Calculated maximum atomic spin moment and gap between filled and empty levels of 6 point defects in crystals that contain oxygen are collected in the table. All values were obtained with revPBE in SIESTA. The geometries entering these calculations had been relaxed with r2SCAN.

| crystal | crystal structure | defect | max. spin moment of an atom (μB) | gap between filled and empty levels (eV) |
|---|---|---|---|---|
| YNbO4 | P2_1 | Li interstitial, cell of 25 atoms | 0.352 | 0.00 |
| ZrHfTi2O8 | P2 | Nb-doped, cell of 24 atoms | 0.357 | 0.00 |
| TaAlO4 | Pbcn | Al vacancy, cell of 47 atoms | 0.446 | 0.00 |
| VS2O8 | R3 | N-doped, cell of 33 atoms | 0.989 | 0.17 |
| Al2SiO5 | Pnma | Si vacancy, cell of 31 atoms | 1.042 | 0.16 |
| MnSnO3 | R-3 | Sn-on-Mn antisite, cell of 40 atoms | 4.548 | 1.02 |

The maximum atomic spin moment mostly increases together with the gap between filled and empty levels. Compared with the Si vacancy in Al2SiO5, N-doped VS2O8 has a larger gap between filled and empty levels (0.17 eV against 0.16 eV) but a smaller maximum atomic spin moment (0.989 μB against 1.042 μB), contrary to the trend.